Volume per atom and band gap of crystals that contain sulfur

Calculated values of the volume per atom and band gap for 14 crystals that contain sulfur are summarized below. The calculations used vdW-DF3-opt1 as implemented in Quantum ESPRESSO.

```
crystal            volume per atom (Å³)  band gap (eV)
SnS2 (CdI2 type)                   22.7          1.035
GeSb2S4 (I-4m2)                    22.8          0.000
Cd2HgS3 (P3m1)                     25.2          0.270
Zr2TeSeS2 (Pm)                     25.0          0.000
ZrTiS6 (Pm)                        19.3          0.555
CdSn4S5 (I4)                       23.5          0.218
Al2TeSeS (Cc)                      26.4          2.432
KNbS3 (Amm2)                       23.1          0.000
TiS (NiAs type)                    14.5          0.000
ZnInCdCuS4 (I-4)                   21.4          0.438
ZnCd3S4 (P-43m)                    23.5          1.095
Zr2PtS6 (P-31m)                    21.4          1.110
PbS (CsCl type)                    23.5          0.000
ZnS (zinc blende)                  19.3          2.006
```

Among these crystals, Al2TeSeS has the largest volume per atom, 26.4 Å³, and TiS the smallest, 14.5 Å³. Sorting the crystals by volume per atom does not bring any clear order into their band gaps.